Computed formation energies for crystals of space group Cm that contain selenium

We calculated the formation energies of 16 crystals of space group Cm that contain selenium with rVV10, using VASP, and list them in the following table. The listed mean atomic mass derives from composition alone, not from the calculations.

```
crystal,formation energy (eV/atom),mean atomic mass (u)
Bi4Te5Se,-0.17,155.3
GeSn2Pb5Te2Se6,-0.42,129.7
GeSnPb6Se8,-0.34,129.1
Sn3Pb3Te3SeS2,-0.46,125.3
W2TeSe3,-0.31,122.0
Sb4Te5Se,-0.09,120.4
Ge3Sn2Pb3Te2Se6,-0.34,112.9
W3MoTeSe7,-0.42,110.7
GeSb2Te2Se2,-0.16,104.2
WPbSe2S2,-0.34,102.2
Sc4Te5Se,-1.09,89.7
ReSnSe2S2,-0.28,87.8
WSnSe2S2,-0.39,87.4
PtSn2Se3S3,-0.40,85.1
Sn2TeSeS2,-0.28,84.7
WGeSe2S2,-0.36,79.8
```

- Sb4Te5Se has the highest formation energy (-0.09 eV/atom) and Sc4Te5Se the lowest formation energy (-1.09 eV/atom).
- The table shows no clear relation between mean atomic mass and formation energy.
- Moving one element down its group does not change the formation energy in a consistent direction (WGeSe2S2 -0.36 eV/atom, WSnSe2S2 -0.39 eV/atom, WPbSe2S2 -0.34 eV/atom).